For 15 point defects in crystals that contain titanium, the table gives the maximum gap near the Fermi level and change in volume per atom, all calculated in the unnamed code at the r2SCAN+rVV10 level.

```
crystal,crystal structure,defect,max. gap near the Fermi level (eV),change in volume (%)
TiO2,I4_1/amd,"P-doped, cell of 30 atoms",2.5,-3.14
SrTiO3,cubic perovskite,"Ir-doped, cell of 40 atoms",1.2,0.27
Ti3PbO7,P2_1/m,"In-doped, cell of 44 atoms",2.3,-0.90
ZrTiO4,P2/c,"V-doped, cell of 36 atoms",1.8,-1.92
Ti3PbO8,Cmmm,"Sc-doped, cell of 48 atoms",1.5,-0.76
BaCaTi2O6,Amm2,"Pb-doped, cell of 40 atoms",2.6,-1.54
PbTiO3,P4mm,"Ir-doped, cell of 40 atoms",1.4,1.11
TiZnO3,R3c,"Cu-doped, cell of 40 atoms",1.3,-0.08
BaTiO3,Amm2,12.5% Lu,2.5,-2.19
TiS2,CdI2 type,12.5% Br,0.4,3.31
BaSrTi2O6,R3m,"As-doped, cell of 30 atoms",0.3,6.41
MgTiNi2Sb2,I-42d,"Co-doped, cell of 24 atoms",0.5,-0.10
TiNiO3,R-3,25% Fe,1.5,0.81
Li2TiF6,P4_2/mnm,"Fe-doped, cell of 36 atoms",1.1,-0.37
TiSn3S8,R-3m,"Nb-doped, cell of 48 atoms",0.7,-0.21
```

There is a general tendency here: the maximum gap near the Fermi level is mostly smaller where the change in volume per atom is larger. TiNiO3 with 25% Fe and Fe-doped Li2TiF6 go against the trend. With 0.81 % against -0.37 %, TiNiO3 with 25% Fe has the larger change in volume per atom, yet its maximum gap near the Fermi level of 1.5 eV is larger than the 1.1 eV of Fe-doped Li2TiF6. As-doped BaSrTi2O6 comes out on top for change in volume per atom with 6.41 %, while P-doped TiO2 sits at the bottom with -3.14 %.